I calculated mean nearest-neighbour distance and surface energy for 11 films with (110) faces with PET-OMat-S, using UPET. The results are collected in the table below.

```
crystal	crystal structure	film	mean nearest-neighbour distance (Å)	surface energy (J/m²)
TaWMo(110)	Fmm2	3.9 Å	2.5219	2.95
SrB6(110)	Pm-3m	8.8 Å	1.8805	2.65
MnNi4(110)	I4/mmm	5.1 Å	2.4595	2.20
AlCo(110)	CsCl type	18.1 Å	2.4463	2.08
MnAl2Co(110)	P4/mmm	4.0 Å	2.4865	1.91
FeRh(110)	CsCl type	4.2 Å	2.5367	1.85
TaCoSb(110)	half-Heusler	4.2 Å	2.4141	1.16
Nb2VCN2(110)	I4/mmm	6.5 Å	2.0905	1.04
Sc3Ga2N5(110)	I4/mmm	4.4 Å	2.1143	0.91
AlInSbAs(110)	P222_1	8.8 Å	2.5839	0.43
ZnS(110)	zinc blende	3.8 Å	2.2682	0.32
```

I find the highest surface energy for TaWMo(110) (2.95 J/m²) and the lowest for ZnS(110) (0.32 J/m²). I see no clear relation between the surface energy and the mean nearest-neighbour distance in this table.